Each of the 12 crystals that contain bismuth in the table has been treated with PBEsol in SIESTA 5.4.2, and the effective electron mass and band gap given there are the results of these calculations. Before these calculations, all structures were relaxed with r2SCAN.

```json
[
  {"crystal": "Mg2BiSb3O12 (Cmm2)", "electron mass (mₑ)": 0.23, "band gap (eV)": 0.377},
  {"crystal": "Na2NbBiO6 (Fm-3m)", "electron mass (mₑ)": 0.26, "band gap (eV)": 0.632},
  {"crystal": "Cs2AgBiI5Br (I4mm)", "electron mass (mₑ)": 0.21, "band gap (eV)": 0.821},
  {"crystal": "Cs2AgBiI2Br4 (I4/mmm)", "electron mass (mₑ)": 0.25, "band gap (eV)": 0.955},
  {"crystal": "Ca8Bi3AsO2 (Amm2)", "electron mass (mₑ)": 0.21, "band gap (eV)": 0.998},
  {"crystal": "Ca4BiAsO (Cmcm)", "electron mass (mₑ)": 0.23, "band gap (eV)": 1.005},
  {"crystal": "TaBiO4 (P-4m2)", "electron mass (mₑ)": 0.85, "band gap (eV)": 1.073},
  {"crystal": "La2AlBiO6 (C2/m)", "electron mass (mₑ)": 1.19, "band gap (eV)": 2.441},
  {"crystal": "LaAl2BiO6 (P4/mmm)", "electron mass (mₑ)": 0.40, "band gap (eV)": 2.893},
  {"crystal": "Ca2TaBiO6 (Amm2)", "electron mass (mₑ)": 1.30, "band gap (eV)": 3.292},
  {"crystal": "NaLiHf4Bi2O12 (Pm)", "electron mass (mₑ)": 0.86, "band gap (eV)": 3.398},
  {"crystal": "Sr2TaBiO6 (Amm2)", "electron mass (mₑ)": 1.49, "band gap (eV)": 3.470}
]
```

The table shows a general tendency for the band gap to rise with the effective electron mass, even if individual crystals depart from it. The tendency is not without exceptions. Thus Na2NbBiO6 has a larger effective electron mass than Ca8Bi3AsO2 (0.26 mₑ against 0.21 mₑ), yet its band gap is smaller: 0.632 eV compared with 0.998 eV. Another departure concerns Mg2BiSb3O12, whose effective electron mass of 0.23 mₑ is larger than the 0.21 mₑ of Cs2AgBiI5Br. Even so, the band gap of Mg2BiSb3O12 (0.377 eV) is smaller than that of Cs2AgBiI5Br (0.821 eV). Between TaBiO4 and NaLiHf4Bi2O12, the effective electron mass hardly differs (0.85 mₑ compared with 0.86 mₑ), while the band gap differs markedly (1.073 eV compared with 3.398 eV). Within this set, Sr2TaBiO6 shows the largest band gap and Mg2BiSb3O12 the smallest.